The electron affinity, surface energy and minimum direct gap given here for 9 films with (010) faces that contain sulfur were obtained by calculation, using PBEsol as implemented in the unnamed plane-wave code.

```
crystal,crystal structure,film,electron affinity (eV),surface energy (J/m²),minimum direct gap (eV)
KCSN(010),Pbcm,13.1 Å,1.90,0.180,4.14
Ba2SrS3(010),Immm,9.3 Å,2.23,0.369,2.11
Zn2SeS(010),Cm,3.9 Å,3.29,0.372,2.63
Mg2SnS3(010),Immm,13.7 Å,3.31,0.261,1.11
GeSn4Te2S3(010),R3m,8.3 Å,3.83,0.248,0.92
Mg2CdSeS2(010),Cmc2_1,10.7 Å,3.85,0.489,2.35
Pb7Se2S5(010),C2/m,8.5 Å,3.93,0.477,0.51
Li3AlGa2Se3S3(010),Cm,16.5 Å,4.37,0.386,1.22
PdSeS(010),Pca2_1,5.9 Å,4.46,0.391,1.00
```

There is a tendency, with some exceptions, for the electron affinity to be larger in crystals where the surface energy is higher. Compare Ba2SrS3(010) with GeSn4Te2S3(010). Although Ba2SrS3(010) has the higher surface energy (0.369 J/m², against 0.248 J/m² for GeSn4Te2S3(010)), its electron affinity of 2.23 eV is smaller than the 3.83 eV of GeSn4Te2S3(010).

The same kind of exception appears for Mg2CdSeS2(010) and Li3AlGa2Se3S3(010). Although Mg2CdSeS2(010) has the higher surface energy, with 0.489 J/m² against 0.386 J/m², the electron affinity of Mg2CdSeS2(010) is smaller, at 3.85 eV compared with 4.37 eV for Li3AlGa2Se3S3(010). The 5 crystals that contain selenium have a mean surface energy of 0.423 J/m², and the others one of 0.265 J/m².